### The lattice parameter a and density of crystals of space group P4/mbm that contain oxygen

The table below lists the lattice parameter a and density of 13 crystals of space group P4/mbm that contain oxygen, all of which were calculated with SevenNet-0 in SevenNet 0.13.0.

| crystal | a (Å) | density (g/cm³) |
|---|---|---|
| MoTeO6 | 5.302 | 4.93 |
| LiTaO3 | 5.425 | 6.75 |
| SrRuO3 | 5.562 | 6.26 |
| NaNbO3 | 5.570 | 4.37 |
| La2ScAlO6 | 5.572 | 6.05 |
| Sr2NiTeO6 | 5.577 | 5.80 |
| Sr2HfTiO6 | 5.671 | 6.33 |
| Sr2HfRuO6 | 5.675 | 6.92 |
| Sr2NbRuO6 | 5.684 | 5.91 |
| Sr2ZrTiO6 | 5.697 | 5.13 |
| SrHfO3 | 5.784 | 7.47 |
| Sr2ZrSnO6 | 5.805 | 5.67 |
| Sr2ZrPbO6 | 5.896 | 6.36 |

Within this set, the density does not follow the lattice parameter a in any recognisable way.